### Volume per atom, bulk modulus and shear modulus for crystals of space group Cmc2_1 that contain sulfur: calculated values

The following table holds calculated values of the volume per atom, bulk modulus and shear modulus for 6 crystals of space group Cmc2_1 that contain sulfur. The calculations were done with PET-OMAD-S in UPET.

| crystal | volume per atom (Å³) | bulk modulus (GPa) | shear modulus (GPa) |
|---|---|---|---|
| Mg2PbSe2S | 27.974 | 31.9 | 6.5 |
| Mg2HgSe2S | 25.744 | 49.4 | 12.8 |
| CdHg2Se2S | 27.363 | 53.0 | 13.8 |
| CdHg2SeS2 | 26.203 | 55.9 | 14.3 |
| Mg2CdSeS2 | 24.329 | 53.9 | 15.8 |
| Zn3TeS2 | 21.788 | 64.6 | 30.1 |

The largest volume per atom in the table is found for Mg2PbSe2S (27.974 Å³), and the smallest for Zn3TeS2 (21.788 Å³). The shear modulus and the volume per atom broadly run in opposite directions: the crystals with a higher shear modulus mostly have a smaller volume per atom. An exception is seen with CdHg2Se2S and Mg2HgSe2S: CdHg2Se2S has the higher shear modulus (13.8 GPa against 12.8 GPa), yet its volume per atom (27.363 Å³) is larger than that of Mg2HgSe2S (25.744 Å³).